Data on crystals of three elements: formation energy, density and mean nearest-neighbour distance

The values in this table are calculated formation energy, density and mean nearest-neighbour distance for 9 crystals of three elements, obtained with r2SCAN as implemented in VASP.

```
crystal	structure	formation energy (eV/atom)	density (g/cm³)	mean nearest-neighbour distance (Å)
La3Zn2Ag	P-3m1	-0.309	6.720	3.233
Ca2ZnH6	I4/mmm	-0.413	2.786	1.973
VInO4	Cmcm	-2.306	4.673	1.781
Al4Sb3P	R3m	-0.311	3.855	2.556
LaCu2Pt3	Cmmm	-0.709	13.550	2.679
Mn2TeSe	P4/mmm	-0.678	5.848	2.817
ZnCd2O3	P-3m1	-1.323	7.799	2.262
Cs3TaO8	I-42m	-1.605	5.118	1.918
ZrNbO4	Pmmm	-3.217	5.541	2.056
```

The highest formation energy in the table belongs to La3Zn2Ag, at -0.309 eV/atom, and the lowest to ZrNbO4, at -3.217 eV/atom. Across the table, the formation energy tends to be higher in crystals whose mean nearest-neighbour distance is larger. The tendency does not hold for LaCu2Pt3 and Ca2ZnH6. Although the mean nearest-neighbour distance of LaCu2Pt3, 2.679 Å, is larger than that of Ca2ZnH6, 1.973 Å, its formation energy of -0.709 eV/atom is lower than the -0.413 eV/atom of Ca2ZnH6. The 4 crystals that contain oxygen have a mean formation energy of -2.113 eV/atom, the others one of -0.484 eV/atom.